The table lists the density and longitudinal speed of sound of 12 crystals that contain antimony, calculated with PET-MAD-S 1.6 in UPET.

| crystal | structure | density (g/cm³) | longitudinal speed of sound (km/s) |
|---|---|---|---|
| LiSbTe2 | P-3m1 | 5.6 | 3.1 |
| InSb | zinc blende | 5.6 | 3.6 |
| AlGa2InSb4 | P3m1 | 5.2 | 4.0 |
| In4SbAsP2 | P-42m | 5.2 | 4.2 |
| Al2In4Sb4PN | P-4m2 | 5.2 | 4.2 |
| GaIn5SbP5 | P3m1 | 4.9 | 4.5 |
| AlGa3Sb2As2 | Pmm2 | 5.1 | 4.5 |
| AlInSbN | P3m1 | 5.3 | 4.6 |
| Al3InSb2AsP | Pmm2 | 4.2 | 4.8 |
| Nb12Bi3Sb | Fm-3 | 10.2 | 4.9 |
| Al2SbAs | R3m | 4.0 | 5.0 |
| Nb12BiSb3 | Fm-3 | 9.4 | 5.3 |

The longitudinal speed of sound ranged from 3.1 km/s for LiSbTe2 to 5.3 km/s for Nb12BiSb3. The values gave no indication of a clear link between the density and the longitudinal speed of sound.